## Exercise: minimum direct gaps for a set of crystals of space group I4mm

Consider the following 9 crystals of space group I4mm. Their minimum direct gaps were calculated using CP2K 2026.2 at the LDA level, and the results are given in the table. The crystal structures had been relaxed beforehand with PBE. The mean atomic mass is simply worked out from the formula, and so stands apart from the calculated values. Calculations of this kind do not show whether all of these crystals can be made, and some of them exist only on paper.

| crystal | minimum direct gap (eV) | mean atomic mass (u) |
|---|---|---|
| LaYGeO4 | 0.3 | 52.1 |
| LaYCdO4 | 2.0 | 57.7 |
| ZrTiPb2O6 | 2.6 | 64.9 |
| LaYZnO4 | 2.7 | 51.0 |
| LaYMgO4 | 2.8 | 45.2 |
| CaLaAlO4 | 3.3 | 38.6 |
| CaLaInO4 | 3.4 | 51.1 |
| CaLaScO4 | 3.4 | 41.1 |
| CaLaGaO4 | 3.5 | 44.7 |

As a general tendency, where the mean atomic mass is higher, the minimum direct gap is smaller. This does not hold for every pair. Although the mean atomic mass of ZrTiPb2O6 (64.9 u) is higher than that of LaYGeO4 (52.1 u), the minimum direct gap of ZrTiPb2O6 is larger: 2.6 eV against 0.3 eV. Consider the crystals that differ only in one element taken from the same group: CaLaAlO4 3.3 eV, CaLaGaO4 3.5 eV, CaLaInO4 3.4 eV. The minimum direct gap goes up at some steps and down at others. No crystal in the table exceeds the minimum direct gap of CaLaGaO4, which is 3.5 eV, and none falls below that of LaYGeO4, which is 0.3 eV. Taking the 4 crystals that contain calcium on their own, we find a mean minimum direct gap of 3.4 eV. For the remainder the mean is 2.1 eV.